### The maximum shift of a host atom and outward shift of the neighbours of point defects in crystals that contain aluminium

For this report I calculated the maximum shift of a host atom and outward shift of the neighbours of 10 point defects in crystals that contain aluminium with MACE-MPA-0+D3(BJ), using MACE 0.3.16, and the results are collected in the table.

```
crystal,crystal structure,defect,max. shift of a host atom (Å),mean outward shift of neighbours (Å)
AlGaIn2O6,P-6m2,"Ga-on-In antisite, cell of 30 atoms",0.134,-0.132
AlInP2,R3m,"P-on-Al antisite, cell of 28 atoms",0.146,-0.054
AlGaS3,R3c,"Ga vacancy, cell of 39 atoms",0.151,0.012
Al2Se2BrCl,Pmm2,"Se-on-Cl antisite, −1.2% biaxial strain in the (001) plane, cell of 24 atoms",0.173,-0.163
AlGa2InO6,R3,"In vacancy, cell of 39 atoms",0.265,0.056
AlBN2,P-4m2,"N vacancy, −1.2% biaxial strain in the (001) plane, cell of 63 atoms",0.295,0.056
AlGa3Sb4,Amm2,"Al vacancy, cell of 31 atoms",0.318,-0.311
LaYAl2O6,R32,"Y-on-Al antisite, cell of 40 atoms",0.335,0.204
InAlN2,Pmc2_1,"Al vacancy, cell of 31 atoms",0.346,0.250
AlGa5As3P3,Pmm2,"As vacancy (site 3 of 3), cell of 23 atoms",0.964,-0.217
```

At the top of the range for outward shift of the neighbours is the Al vacancy in InAlN2 with 0.250 Å, and at the bottom is the Al vacancy in AlGa3Sb4 with -0.311 Å. The outward shift of the neighbours and the maximum shift of a host atom do not seem to be related in any clear way here. If I only take the 5 crystals that contain gallium, the mean outward shift of the neighbours is -0.118 Å. The other crystals give a mean of 0.059 Å.